How crystals of space group Pc compare: mean nearest-neighbour distance and formation energy

Below are calculated mean nearest-neighbour distance and formation energy for 12 crystals of space group Pc. The calculations used PBE and ran in VASP 6.6.1.

```
crystal     mean nearest-neighbour distance (Å)  formation energy (eV/atom)
TaNbAsN                                   2.172                     -0.5642
ZrWN2O2                                   1.980                     -1.6954
HfVO4                                     1.911                     -2.9089
ScNbO4                                    1.996                     -2.9884
ZrHfO4                                    2.088                     -3.5135
TaNbAsP                                   2.565                     -0.7838
ZrSnO4                                    2.053                     -2.5102
ZrTiS4                                    2.456                     -1.2580
Ga3InO6                                   1.991                     -1.6876
FeCo2Ni2Ru                                2.497                      0.0926
MgZnCd2Se4                                2.565                     -0.7859
HfWSe4                                    2.580                     -0.5227
```

In most cases, the crystal with the larger mean nearest-neighbour distance also has the higher formation energy. ZrHfO4 and ZrWN2O2 go against the trend. The mean nearest-neighbour distance is 2.088 Å for ZrHfO4 and 1.980 Å for ZrWN2O2. But the formation energy is -3.5135 eV/atom for ZrHfO4 and -1.6954 eV/atom for ZrWN2O2, so it is lower for ZrHfO4. At the top for mean nearest-neighbour distance stands HfWSe4, with 2.580 Å. At the bottom stands HfVO4, with 1.911 Å.